### Net spin moment per atom and formation energy across crystals that contain titanium

This table gives calculated net spin moment per atom and formation energy for 14 crystals that contain titanium. The calculations used PBE and were run in VASP. No calculation was needed for the mean atomic mass. It is fixed by each formula.

| crystal | net moment per atom (μB) | mean atomic mass (u) | formation energy (eV/atom) |
|---|---|---|---|
| TiCo2Mo (Heusler) | 0.90 | 65 | -0.09 |
| TiMnN (I-4m2) | 0.84 | 39 | -0.82 |
| ScTiFeCo3 (P6_3/mmc) | 0.63 | 54 | -0.31 |
| Y2TiMnO6 (P2_1/m) | 0.50 | 38 | -3.01 |
| Ti2FeRh5B2 (P4/mbm) | 0.38 | 69 | -0.57 |
| Ti2TaNbO8 (C222) | 0.12 | 41 | -2.83 |
| LiTiC2O6 (R32) | 0.10 | 17 | -1.84 |
| Ti4MnBi2 (I4/mcm) | 0.09 | 95 | -0.27 |
| ZrTi2VO8 (C222) | 0.08 | 30 | -2.93 |
| HfTiMn2O6 (R3) | 0.00 | 43 | -2.54 |
| TiCoAs (Pnma) | 0.00 | 61 | -0.79 |
| TiV4CuBi2 (I4/mcm) | 0.00 | 92 | 0.26 |
| TiNb2CrN4 (P2/m) | 0.00 | 43 | -1.03 |
| TiVAlNi2 (P4_2/mnm) | 0.00 | 49 | -0.37 |

In this set, the mean atomic mass and the net spin moment per atom seem to vary independently of each other.